A table of lattice parameter a, formation energy, minimum direct gap and lattice parameter b for crystals of space group P2/m

The table lists the calculated lattice parameter a, formation energy, minimum direct gap and lattice parameter b of 10 crystals of space group P2/m, obtained at the LDA level with SIESTA 5.4.2.

| crystal | a (Å) | formation energy (eV/atom) | minimum direct gap (eV) | b (Å) |
|---|---|---|---|---|
| Mg4GaCuO6 | 5.1915 | −2.523 | 0.592 | 2.99 |
| Al2GaInN4 | 5.1886 | −0.995 | 1.557 | 2.99 |
| Sc2AlInN4 | 5.3113 | −1.679 | 1.411 | 3.14 |
| HfSn3O8 | 4.7526 | −2.551 | 1.471 | 3.21 |
| YSc2InN4 | 5.5838 | −1.877 | 0.626 | 3.25 |
| NaScZn4N4 | 5.6556 | −0.764 | 1.191 | 3.33 |
| Y2ScInN4 | 5.7100 | −1.821 | 0.638 | 3.33 |
| Y2GaInN4 | 5.5058 | −1.309 | 1.827 | 3.34 |
| Al4Se3S3 | 6.1484 | −1.045 | 0.538 | 3.55 |
| HfPtSe2S2 | 5.8384 | −0.957 | 0.517 | 3.63 |

- The largest minimum direct gap belonged to Y2GaInN4 (1.827 eV), the smallest to HfPtSe2S2 (0.517 eV).
- The minimum direct gap and the lattice parameter a tended to move in opposite directions in this table.
- The tendency did not hold for NaScZn4N4 and Mg4GaCuO6. Although NaScZn4N4 had the larger minimum direct gap, 1.191 eV against 0.592 eV, its lattice parameter a was larger (5.6556 Å against 5.1915 Å).